Calculated density, lattice parameter a and band gap of crystals of space group P-4m2 that contain arsenic

For 6 crystals of space group P-4m2 that contain arsenic, we calculated the density, lattice parameter a and band gap with PBE+D3, using GPAW 26.7.0, and the results are collected in the table below. No calculation is needed for the mean atomic mass, which follows from the formula of each crystal.

```
crystal     mean atomic mass (u)  density (g/cm³)  a (Å)  band gap (eV)
Ga2AsN                     57.09              5.6  3.640           0.00
GaInAs2                    83.60              5.3  4.184           0.00
AlGa2InAs4                 72.62              4.9  4.114           0.34
Ga2AsP                     61.34              4.6  3.973           0.90
GaAlAs2                    61.64              4.4  4.045           0.97
Al2AsP                     39.96              3.0  3.956           1.45
```

Of the entries, 3 crystals contain aluminium, and their mean band gap is 0.92 eV, whereas the remaining crystals average 0.30 eV. There is a broad tendency for the band gap to be smaller in crystals whose density is higher.